**Longitudinal speed of sound, elastic constant C11 and lattice parameter a in crystals of the CsCl type**

This table gives longitudinal speed of sound, elastic constant C11 and lattice parameter a for 8 crystals of the CsCl type, all values calculated with PET-OMat-S in UPET.

```json
[
  {"crystal": "ThBi", "longitudinal speed of sound (km/s)": 2.934, "C11 (GPa)": 95, "a (Å)": 3.944},
  {"crystal": "YAu", "longitudinal speed of sound (km/s)": 3.394, "C11 (GPa)": 111, "a (Å)": 3.604},
  {"crystal": "InNi", "longitudinal speed of sound (km/s)": 4.224, "C11 (GPa)": 142, "a (Å)": 3.147},
  {"crystal": "InCo", "longitudinal speed of sound (km/s)": 4.383, "C11 (GPa)": 151, "a (Å)": 3.125},
  {"crystal": "ZrCu", "longitudinal speed of sound (km/s)": 4.444, "C11 (GPa)": 126, "a (Å)": 3.265},
  {"crystal": "YMg", "longitudinal speed of sound (km/s)": 4.486, "C11 (GPa)": 51, "a (Å)": 3.797},
  {"crystal": "ZrNi", "longitudinal speed of sound (km/s)": 4.565, "C11 (GPa)": 143, "a (Å)": 3.206},
  {"crystal": "BePd", "longitudinal speed of sound (km/s)": 5.451, "C11 (GPa)": 225, "a (Å)": 2.826}
]
```

Among these crystals the elastic constant C11 is highest for BePd (225 GPa) and lowest for YMg (51 GPa). A larger lattice parameter a tends to go with a lower elastic constant C11. The tendency does not hold for ThBi and YMg: the lattice parameter a of ThBi is larger (3.944 Å against 3.797 Å), while its elastic constant C11 is higher (95 GPa against 51 GPa).